For 15 crystals that contain palladium, the formation energy, Young's modulus, bulk modulus and longitudinal speed of sound given below were calculated with PET-OMAD-S using UPET.

| crystal | structure | formation energy (eV/atom) | Young's modulus (GPa) | bulk modulus (GPa) | longitudinal speed of sound (km/s) |
|---|---|---|---|---|---|
| PdIr3 | Cu3Au type | 0.16 | 422.70 | 329.0 | 5.22 |
| LaPd3 | Cu3Au type | -0.68 | 295.34 | 234.9 | 5.99 |
| La2Pd3Pt3 | P-4m2 | -0.69 | 224.30 | 139.4 | 4.34 |
| Be2Pd3 | I4/mmm | -0.59 | 202.57 | 177.4 | 5.41 |
| GaCdPd10As2 | Pmmm | -0.45 | 157.81 | 164.1 | 4.76 |
| Cu2AgPd | P4/mmm | -0.03 | 131.53 | 149.4 | 4.51 |
| Pd2Pt2SiGe3 | I4mm | -0.47 | 115.78 | 153.3 | 4.26 |
| AuPd4 | R-3m | -0.01 | 104.25 | 184.5 | 4.12 |
| InPd2Ge | Pmn2_1 | -0.51 | 101.90 | 120.3 | 4.18 |
| ZnAl4Pd | I422 | -0.29 | 82.04 | 101.7 | 5.38 |
| SrPdGe3 | I4mm | -0.62 | 71.78 | 75.4 | 4.05 |
| ZnAl4Ag2Pd | Amm2 | -0.22 | 70.33 | 98.7 | 4.48 |
| PdPtS2 | Pmm2 | -0.44 | 61.03 | 115.8 | 4.18 |
| Mg4Ag3PdSb4 | P-43m | -0.35 | 56.20 | 66.5 | 3.84 |
| CuAuPdSn2 | P3m1 | -0.24 | 51.48 | 104.3 | 3.45 |

Across the table, the formation energy and the Young's modulus vary without a recognizable connection. Among the crystals listed, PdIr3 has the highest formation energy, at 0.16 eV/atom, and La2Pd3Pt3 the lowest formation energy, at -0.69 eV/atom.